Crystals of space group I4/mmm that contain tungsten, with computed mean nearest-neighbour distance, Debye temperature, density of states near the Fermi level and formation energy

The following values of mean nearest-neighbour distance, Debye temperature, density of states near the Fermi level and formation energy were computed for 8 crystals of space group I4/mmm that contain tungsten. All calculations were performed with r2SCAN in the unnamed plane-wave code.

```
crystal  mean nearest-neighbour distance (Å)  elastic Debye temperature (K)  DOS within 0.2 eV of the Fermi level (states/eV per atom)  formation energy (eV/atom)
WSi2                                    2.59                            633                                                        0.1                       -0.31
Nb2W2C3                                 2.14                            548                                                        0.5                       -0.23
TaW2                                    2.75                            340                                                        0.4                       -0.12
Nb2W3                                   2.77                            347                                                        0.5                       -0.04
TiW2                                    2.71                            243                                                        0.9                       -0.03
Ni8W                                    2.48                            448                                                        1.2                       -0.01
Ru8W                                    2.67                            502                                                        1.1                        0.10
WGe2                                    2.67                            476                                                        0.2                        0.13
```

As a rule, though not without exceptions, the mean nearest-neighbour distance is smaller for those crystals whose Debye temperature is higher. An exception to this is found in Nb2W3 and TiW2. The Debye temperature of Nb2W3 is higher (347 K against 243 K), yet its mean nearest-neighbour distance is larger, at 2.77 Å compared with 2.71 Å.